### Results for crystals that contain silicon: effective hole masses

Listed in the table are the effective hole masses of 10 crystals that contain silicon, computed with PW91 using the GPAW code. Keep in mind that a different method, PBE, was used to relax the crystal structures before these calculations were done. Do not mistake the mean atomic mass for a computed property, because it comes straight from the formula of each crystal.

\begin{tabular}{lrr}
\hline
crystal & mean atomic mass (u) & hole mass (mₑ) \\
\hline
Li2CdSiTe4 (I-4) & 83.1 & 0.432 \\
TiSiO4 (C2) & 23.3 & 1.576 \\
Si7SnC8 (P3m1) & 25.7 & 0.622 \\
Si5GeN8 (Pm) & 23.2 & 1.103 \\
Hf2SiSnO8 (Cmm2) & 52.6 & 2.047 \\
Zr2TiSiO8 (I-4m2) & 32.2 & 4.230 \\
Si2SnS6 (C2) & 40.8 & 1.741 \\
SnSiO4 (C222\_1) & 35.1 & 3.729 \\
Si2GeSn3C6 (Cm) & 46.4 & 0.363 \\
SiGe5N8 (R-3m) & 35.9 & 0.781 \\
\hline
\end{tabular}

The effective hole mass is largest for Zr2TiSiO8 (4.230 mₑ) and smallest for Si2GeSn3C6 (0.363 mₑ). There is no obvious tendency connecting effective hole mass and mean atomic mass in this table, so one cannot be used to guess the other. The mean effective hole mass is 2.896 mₑ for the 4 crystals that contain oxygen and 0.840 mₑ for all other crystals in the table.